# Calculated band gaps for crystals that contain potassium

Quantum ESPRESSO 7.5 was used with rSCAN to calculate band gaps. The calculations cover 14 crystals that contain potassium. The table below gives the results. The calculations start from structures that had already been relaxed with PBEsol. The mean atomic mass is fixed by the composition. The calculations play no part in it.

| crystal | structure | mean atomic mass (u) | band gap (eV) |
|---|---|---|---|
| KTaO3 | cubic perovskite | 53.6 | 2.27 |
| KH | rock salt | 20.1 | 3.81 |
| K2PdBrCl3 | Amm2 | 53.0 | 1.59 |
| KZnF3 | cubic perovskite | 32.3 | 4.83 |
| K3Br2Cl | P-6m2 | 52.1 | 4.92 |
| KLaTi2O6 | Fm-3m | 37.0 | 2.30 |
| KAgCl2 | P4/mmm | 54.5 | 1.92 |
| K2NiF6 | Fm-3m | 27.9 | 2.09 |
| KS | P6_3/mmc | 35.6 | 1.87 |
| KBr | CsCl type | 59.5 | 4.68 |
| KCr3O8 | C2/m | 26.9 | 1.08 |
| Cs2KLiCl4 | P4mm | 56.7 | 4.39 |
| KCl | rock salt | 37.3 | 5.75 |
| K2PdCl4 | P4/mmm | 46.6 | 1.73 |

For KCl, the band gap is 5.75 eV. No other crystal in the table reaches this value. At the other end, KCr3O8 has the smallest band gap, 1.08 eV. The mean atomic mass does not follow the band gap in any clear way here. For KZnF3 the band gap is 4.83 eV, and for K3Br2Cl it is 4.92 eV. These are close. The mean atomic mass is 32.3 u and 52.1 u, which is a clear difference.

The results say nothing about whether every crystal can be made. Some of these crystals exist only on paper.